### Change in volume per atom and distance to the site's neighbours across cadmium-doped crystals

Below are the change in volume per atom and distance to the site's neighbours of 8 cadmium-doped crystals. None of these numbers are measured. They come from PBEsol calculations done in the unnamed plane-wave code.

```
crystal  crystal structure                      defect  change in volume (%)  mean distance to neighbours (Å)
GaInSb2                R3m  Cd-doped, cell of 32 atoms                 -0.49                           2.7402
Au                  I4/mmm  Cd-doped, cell of 36 atoms                  0.29                           2.8951
NbN              NiAs type  Cd-doped, cell of 36 atoms                  1.06                           2.3155
AlRu             CsCl type  Cd-doped, cell of 32 atoms                  1.41                           2.7125
FeNi3           Cu3Au type  Cd-doped, cell of 32 atoms                  2.46                           2.5667
Cu                     fcc  Cd-doped, cell of 27 atoms                  2.60                           2.5937
CoSi2             fluorite  Cd-doped, cell of 48 atoms                  2.68                           2.5793
Al2O3                 Pbcn  Cd-doped, cell of 40 atoms                  2.98                           2.1706
```

Looking at the distance to the site's neighbours, the range runs from 2.1706 Å for Cd-doped Al2O3 up to 2.8951 Å for Cd-doped Au. On the whole, the change in volume per atom goes down as the distance to the site's neighbours goes up: where the distance to the site's neighbours is larger, the change in volume per atom is usually smaller. Cd-doped Cu goes against this. Its distance to the site's neighbours is larger than that of Cd-doped NbN (2.5937 Å against 2.3155 Å), yet its change in volume per atom is larger (2.60 % against 1.06 %).